Using UPET 0.3.1 at the PET-OMAD-S level, we obtain the density, lattice parameter a and formation energy for 7 crystals with the cubic Laves structure. The table below summarizes them. The column of mean atomic masses follows from the formulas and owes nothing to the calculations.

```
crystal  density (g/cm³)  mean atomic mass (u)   a (Å)  formation energy (eV/atom)
CdPt2              16.22                 167.5  7.4388                      -0.169
NaHg2               9.37                 141.4  8.4407                      -0.209
Ru2W               14.72                 128.7  7.0354                       0.366
TaRu2              14.07                 127.7  7.1245                      -0.069
HfV2                9.90                  93.5  7.2184                       0.029
LaSc2               4.33                  76.3  8.8906                       0.303
SrMg2               2.47                  45.4  9.0176                      -0.103
```

On the whole, the density falls as the lattice parameter a rises, although the trend admits exceptions. CdPt2 and TaRu2 depart from the trend. With a lattice parameter a of 7.4388 Å, CdPt2 exceeds TaRu2 (7.1245 Å), yet the density of CdPt2, 16.22 g/cm³, is higher than that of TaRu2, 14.07 g/cm³. Among these crystals, SrMg2 has the largest lattice parameter a, 9.0176 Å, and Ru2W the smallest, 7.0354 Å.